Computed maximum gap near the Fermi level and substitution energy, gold-doped crystals

The table lists the maximum gap near the Fermi level and substitution energy of 6 gold-doped crystals, calculated with PBE in CP2K.

| crystal | crystal structure | defect | max. gap near the Fermi level (eV) | substitution energy (eV) |
|---|---|---|---|---|
| MgRh2O4 | spinel | Au-doped, cell of 56 atoms | 0.5 | 5.614 |
| MgSn2O3 | P2_1/m | Au-doped, cell of 24 atoms | 0.5 | 5.416 |
| Zn2SiO4 | I-42d | Au-doped, cell of 28 atoms | 1.4 | 4.578 |
| CdZnS2 | P-4m2 | Au-doped, cell of 32 atoms | 0.9 | 2.302 |
| HgSO4 | – | Au-doped, sheet, cell of 24 atoms | 1.3 | 1.760 |
| ZnHg2Te3 | C2 | Au-doped, cell of 24 atoms | 0.3 | 0.508 |

Au-doped Zn2SiO4 has the largest maximum gap near the Fermi level in the table, 1.4 eV. Au-doped ZnHg2Te3 has the smallest maximum gap near the Fermi level, 0.3 eV. No clear link between substitution energy and maximum gap near the Fermi level appears in these data.

Defect energies here are for neutral defects, with atoms exchanged with the pure elements.